Films that contain nitrogen: electron affinity, ionisation energy and band gap

I calculated the electron affinity, ionisation energy and band gap of 11 films that contain nitrogen with LDA in CP2K, and the table below lists the results. The geometries come from an earlier relaxation with PBEsol.

| crystal | crystal structure | film | electron affinity (eV) | ionisation energy (eV) | band gap (eV) |
|---|---|---|---|---|---|
| GaInN2(11-20) | P3m1 | 10.1 Å | 5.023 | 5.772 | 0.749 |
| In2PN(11-20) | P3m1 | 5.7 Å | 4.899 | 5.446 | 0.546 |
| MgGeN2(11-20) | R3m | 4.8 Å | 4.729 | 5.332 | 0.603 |
| Ga3AlN4(11-20) | P3m1 | 4.7 Å | 4.425 | 5.837 | 1.413 |
| Al3InN4(11-20) | P3m1 | 4.8 Å | 4.394 | 5.494 | 1.100 |
| GaAl3N4(010) | Cm | 6.3 Å | 3.550 | 6.120 | 2.569 |
| Y2Sc2InN5(010) | Immm | 7.0 Å | 3.449 | 4.054 | 0.605 |
| Si2N2O(110) | Cmc2_1 | 9.4 Å | 3.301 | 7.167 | 3.867 |
| AlN(11-20) | wurtzite | 9.3 Å | 2.978 | 6.078 | 3.100 |
| Sc2Al3InN6(10-10) | P31m | 4.9 Å | 2.969 | 4.569 | 1.599 |
| ScAlGaN3(110) | I4mm | 8.6 Å | 2.938 | 4.474 | 1.536 |

GaInN2(11-20) has the largest electron affinity in the table, 5.023 eV, and ScAlGaN3(110) the smallest, 2.938 eV. There is a tendency for the electron affinity to be smaller in crystals whose band gap is larger, but it does not hold for every pair.

Ga3AlN4(11-20) does not fit this: its band gap is larger than that of Y2Sc2InN5(010) (1.413 eV against 0.605 eV), yet its electron affinity is larger (4.425 eV against 3.449 eV). For the 3 entries that contain scandium, the mean electron affinity comes to 3.119 eV, compared with 4.162 eV for all others.